Calculated lattice parameter a and lattice parameter b of crystals of space group P2/m that contain selenium

The following data cover 18 crystals of space group P2/m that contain selenium. For each crystal they give the lattice parameter a and lattice parameter b, calculated with rev-vdW-DF2 in CP2K 2026.2.

| crystal | a (Å) | b (Å) |
|---|---|---|
| PtWSe4 | 5.66 | 3.570 |
| WSnSe4 | 5.87 | 3.628 |
| TiPtSe2S2 | 5.87 | 3.562 |
| GeSnSe2S2 | 5.96 | 3.709 |
| TaPtSe4 | 5.97 | 3.665 |
| ZrSnSe2S2 | 5.99 | 3.763 |
| HfSnSe2S2 | 6.00 | 3.761 |
| HfPtSe2S2 | 6.01 | 3.676 |
| ZrPtSe2S2 | 6.03 | 3.700 |
| TaSnSe4 | 6.03 | 3.704 |
| TaGaSe4 | 6.04 | 3.589 |
| HfSeS | 6.05 | 3.683 |
| HfPtSe4 | 6.10 | 3.769 |
| ZrHf3Se8 | 6.22 | 3.762 |
| HfMoTe2Se2 | 6.29 | 3.648 |
| ZrHfTe2Se2 | 6.63 | 3.865 |
| Sc4Te3Se3 | 6.92 | 3.993 |
| Sn4Te2SeS | 7.62 | 4.401 |

Of the crystals listed, Sn4Te2SeS has the largest lattice parameter a, at 7.62 Å. The smallest lattice parameter a belongs to PtWSe4, at 5.66 Å. In most cases, a larger lattice parameter a goes with a larger lattice parameter b.

One exception concerns HfMoTe2Se2 and ZrSnSe2S2. Of the two, HfMoTe2Se2 has the larger lattice parameter a, at 6.29 Å compared with 5.99 Å. Its lattice parameter b of 3.648 Å is nevertheless smaller than the 3.763 Å found for ZrSnSe2S2. A mean lattice parameter a of 6.87 Å is found for the 4 crystals that contain tellurium. The other crystals give a mean of 5.99 Å. Consider the series TiPtSe2S2 5.87 Å, ZrPtSe2S2 6.03 Å, HfPtSe2S2 6.01 Å, in which one element descends a group of the periodic table. The lattice parameter a follows no single direction from member to member.